The table below lists maximum shift of a host atom and gap between filled and empty levels for 17 point defects in crystals that contain tin, calculated with r2SCAN+D3(BJ) in VASP.

| crystal | crystal structure | defect | max. shift of a host atom (Å) | gap between filled and empty levels (eV) |
|---|---|---|---|---|
| PtSnSe2S2 | P3m1 | S vacancy (next to 3 Pt), cell of 23 atoms | 0.091 | 0.140 |
| PtSn3Se8 | P2/m | Li interstitial, cell of 25 atoms | 0.165 | 0.000 |
| SnSeS | P6_3mc | S-on-Sn antisite, cell of 24 atoms | 0.111 | 1.007 |
| Pt2SnSe3S3 | P3m1 | Sn interstitial, cell of 37 atoms | 0.412 | 0.000 |
| HfSn2SeS5 | P3m1 | Hf interstitial, cell of 37 atoms | 0.355 | 0.000 |
| TiSnSe2S2 | P3m1 | Se vacancy (next to 3 Ti), cell of 23 atoms | 0.290 | 0.000 |
| BaSnF4 | P4/nmm | F vacancy (next to 4 Ba), cell of 23 atoms | 1.047 | 0.000 |
| ZrSnSeS3 | P3m1 | S vacancy (site 2 of 3), cell of 23 atoms | 0.673 | 0.700 |
| HfSnSe3S | P3m1 | Se-on-Sn antisite, cell of 24 atoms | 0.049 | 0.663 |
| MgSn3O4 | Pmm2 | Mg-on-Sn antisite (site 2 of 2), cell of 32 atoms | 0.303 | 0.977 |
| HfPtSnSe6 | P3m1 | Sn vacancy, cell of 35 atoms | 0.268 | 0.000 |
| Hf2Sn2Se5S3 | Pm | S vacancy (site 2 of 3), cell of 23 atoms | 0.450 | 0.000 |
| Al2CdSnO6 | P-3m1 | Li interstitial, cell of 31 atoms | 2.200 | 0.000 |
| PtSn3S8 | C2/m | Sn vacancy (site 1 of 2), cell of 23 atoms | 1.092 | 1.427 |
| Sn4SeS7 | Cm | Sn vacancy (site 3 of 4), cell of 23 atoms | 1.136 | 1.162 |
| SnS2 | CdI2 type | Sn interstitial, cell of 28 atoms | 0.440 | 0.000 |
| Sn2SeS3 | Cm | S-on-Se antisite (site 2 of 2), cell of 24 atoms | 0.027 | 1.454 |

The maximum shift of a host atom ranges from 0.027 Å for the S-on-Se antisite in Sn2SeS3 to 2.200 Å for the Li interstitial in Al2CdSnO6. The values of the gap between filled and empty levels and of the maximum shift of a host atom appear unrelated in this table.